## Crystals that contain chlorine: formation energy and band gap

This data set contains 8 crystals that contain chlorine. For each, ABINIT 10.8.3 with PBEsol provides the calculated formation energy and band gap.

| crystal | formation energy (eV/atom) | band gap (eV) |
|---|---|---|
| PbSbCl (P3m1) | -0.08 | 0.000 |
| SnSbCl (P3m1) | -0.18 | 0.000 |
| Ag5BrCl4 (C2/m) | -0.42 | 0.645 |
| MgZnAsCl (P3m1) | -0.49 | 0.000 |
| Tl4Br3Cl (Pm-3m) | -0.90 | 1.717 |
| Cs2ScAgCl6 (P4/mmm) | -1.81 | 0.000 |
| CaCl2 (fluorite) | -2.45 | 4.703 |
| Sc2BiClO4 (P4/mmm) | -2.53 | 2.256 |

As a rule, though not without exceptions, the band gap is smaller where the formation energy is higher. Ag5BrCl4 breaks the pattern relative to Cs2ScAgCl6. Its formation energy is higher (-0.42 eV/atom against -1.81 eV/atom), while its band gap is larger (0.645 eV against 0.000 eV).

As a rule, PBEsol underestimates band gaps compared with measurements.